Here we collect the net spin moment per atom and density of states near the Fermi level of 13 crystals that contain aluminium. The values come from calculations with LAK, run in VASP. A separate relaxation with PBEsol gave the crystal structures used here.

| crystal | structure | net moment per atom (μB) | DOS within 0.2 eV of the Fermi level (states/eV per atom) |
|---|---|---|---|
| AlCo2Mo | Heusler | 0.7 | 0.536 |
| Cr2AlCuSe6 | R3 | 0.4 | 0.437 |
| La2AlFeO6 | P4/mmm | 0.2 | 0.229 |
| AlCoNiRh | I-4m2 | 0.7 | 0.636 |
| NbCr2AlS6 | R3 | 0.4 | 0.255 |
| MnAlFeAs | P2_1 | 1.1 | 0.458 |
| AlCo3 | P-6m2 | 1.3 | 0.605 |
| MnAlBi2O6 | R3 | 0.4 | 0.299 |
| Al4CoCu3 | P3m1 | 0.2 | 0.350 |
| VAlS3 | R32 | 0.4 | 0.276 |
| Al5CoW2 | P4/mmm | 0.2 | 0.261 |
| AlGaCoPd | P4mm | 0.3 | 0.297 |
| Al2Co2Cu | R3m | 0.7 | 0.503 |

The density of states near the Fermi level ranges from 0.229 states/eV per atom for La2AlFeO6 to 0.636 states/eV per atom for AlCoNiRh. The net spin moment per atom tends to follow the density of states near the Fermi level. When the density of states near the Fermi level is higher, the net spin moment per atom is mostly larger. An exception is Al4CoCu3. Its density of states near the Fermi level of 0.350 states/eV per atom is higher than the 0.255 states/eV per atom of NbCr2AlS6. Its net spin moment per atom of 0.2 μB is smaller than the 0.4 μB of NbCr2AlS6. Among these crystals, 7 contain cobalt. Their mean density of states near the Fermi level is 0.455 states/eV per atom. For the rest it is 0.326 states/eV per atom.